## Calculated minimum direct gaps of crystals that contain oxygen

We calculated the minimum direct gaps of 14 crystals that contain oxygen. The calculations used vdW-DF-C09 and were run in SIESTA. These calculations start from structures relaxed with a different method, PBE. Unlike the other columns, the mean atomic mass was not calculated. It is taken from the formula.

| crystal | minimum direct gap (eV) | mean atomic mass (u) |
|---|---|---|
| MgZn2O3 (P3m1) | 1.3 | 33.8 |
| CdSn2O3 (C2/m) | 1.6 | 66.3 |
| BaTiO3 (P6_3/mmc) | 1.8 | 46.6 |
| LuYO3 (I4/mcm) | 1.8 | 62.4 |
| Na3TaNb2O9 (P-3m1) | 1.9 | 38.6 |
| HfTiO4 (Pmn2_1) | 2.1 | 48.4 |
| LaLuO3 (I4/mcm) | 2.2 | 72.4 |
| Sr2ZrTiO6 (I4/m) | 2.6 | 41.0 |
| ZrTi3O8 (Cm) | 2.6 | 30.2 |
| LaLu2YO6 (R32) | 3.4 | 67.4 |
| La2YAl3O9 (P-3m1) | 3.4 | 39.4 |
| LaScAl2O6 (P-3m1) | 3.8 | 33.4 |
| La3LuCl4O4 (I4mm) | 4.2 | 66.5 |
| SiO2 (P6_222) | 5.7 | 20.0 |

The minimum direct gap ranges from 1.3 eV for MgZn2O3 to 5.7 eV for SiO2. In this table, the mean atomic mass and the minimum direct gap show no clear relation. Compare CdSn2O3 (mean atomic mass 66.3 u, minimum direct gap 1.6 eV) with La3LuCl4O4 (mean atomic mass 66.5 u, minimum direct gap 4.2 eV). The mean atomic masses nearly match, the minimum direct gaps do not.